The table below lists 15 crystals of three elements together with their mean nearest-neighbour distance and density, all of which were calculated with GFN1-xTB in tblite 0.8.0.

```
crystal	structure	mean nearest-neighbour distance (Å)	density (g/cm³)
Si2GeC	P-4m2	2.13	3.58
Si3Ge2Sn3	R3m	2.52	4.60
Ag2IBr	P4mm	2.87	5.98
Si2GeN4	Pm	1.78	3.72
W2SeS3	R3m	2.44	8.70
Al3GaP4	Amm2	2.41	2.63
Al8P7N	R3m	2.33	2.27
Ga3InAs4	Pmm2	2.48	5.33
TaSi5Ge6	P-4m2	2.44	4.59
Si2GeSn	Pmma	2.49	4.14
Si5Ge10Sn	Imm2	2.47	4.26
InMo6S8	R-3	2.50	5.84
Si3GeSn2	Cm	2.47	4.28
Al7GaP8	R3m	2.41	2.44
NbSi7C8	P3m1	1.94	3.45
```

The two ends of the table in mean nearest-neighbour distance are Ag2IBr, with 2.87 Å, and Si2GeN4, with 1.78 Å, the former having the largest mean nearest-neighbour distance and the latter the smallest mean nearest-neighbour distance. Crystals with a higher density tend to have a larger mean nearest-neighbour distance as well, although this is a tendency rather than a strict rule. W2SeS3 and Si2GeSn run against this tendency. W2SeS3 has the higher density (8.70 g/cm³ against 4.14 g/cm³), while its mean nearest-neighbour distance of 2.44 Å is smaller than the 2.49 Å of Si2GeSn.